# Calculated maximum gap near the Fermi level and maximum atomic spin moment for point defects in crystals that contain lead

Below are maximum gap near the Fermi level and maximum atomic spin moment of 17 point defects in crystals that contain lead. They come from HSE06 calculations run in VASP 6.6.1. Before these calculations, the structures had been relaxed with r2SCAN.

| crystal | crystal structure | defect | max. gap near the Fermi level (eV) | max. spin moment of an atom (μB) |
|---|---|---|---|---|
| Sn2Pb4Te5Se | P3m1 | In-doped, cell of 36 atoms | 0.308 | 0.2 |
| PbSe2 | I4/mcm | 12.5% V | 0.414 | 2.4 |
| PbSnS2 | Amm2 | S-on-Pb antisite, cell of 24 atoms | 0.465 | 0.7 |
| PbO2 | Pbcn | Ga-doped, cell of 24 atoms | 0.554 | 0.4 |
| Pb2TeS | R-3m | 14.3% As | 0.700 | 0.1 |
| PbS | rock salt | Ni-doped, cell of 32 atoms | 0.980 | 1.5 |
| PbSe | rock salt | 3.7% Hf | 1.026 | 0.0 |
| ZrTiPb2O6 | Pmm2 | 16.7% F | 1.291 | 0.9 |
| Ca2PbO4 | Pbam | Ca vacancy, cell of 27 atoms | 1.320 | 0.7 |
| GaPbBO4 | Pnma | B vacancy, cell of 27 atoms | 1.472 | 0.8 |
| SnPb3O6 | R-3 | 8.33% In | 1.540 | 0.1 |
| ZrTi2Pb3O9 | Pm | 5.56% N | 1.602 | 0.5 |
| Ba2ZrPbO6 | I4/m | 8.33% N | 2.010 | 0.6 |
| PbTiO3 | P4mm | Mn-doped, cell of 40 atoms | 2.130 | 2.9 |
| PbCl2 | Pnma | Tl-doped, cell of 24 atoms | 3.108 | 0.4 |
| CaHf2PbO6 | Imm2 | Ag-doped, cell of 40 atoms | 4.011 | 0.1 |
| WPbO4 | P2_13 | V-doped, cell of 24 atoms | 4.426 | 0.4 |

The maximum gap near the Fermi level and the maximum atomic spin moment show no clear relation in this table. For the 3 crystals that contain selenium, the mean maximum gap near the Fermi level is 0.583 eV. For the rest it is 1.829 eV. The largest maximum gap near the Fermi level belongs to V-doped WPbO4. The smallest belongs to In-doped Sn2Pb4Te5Se.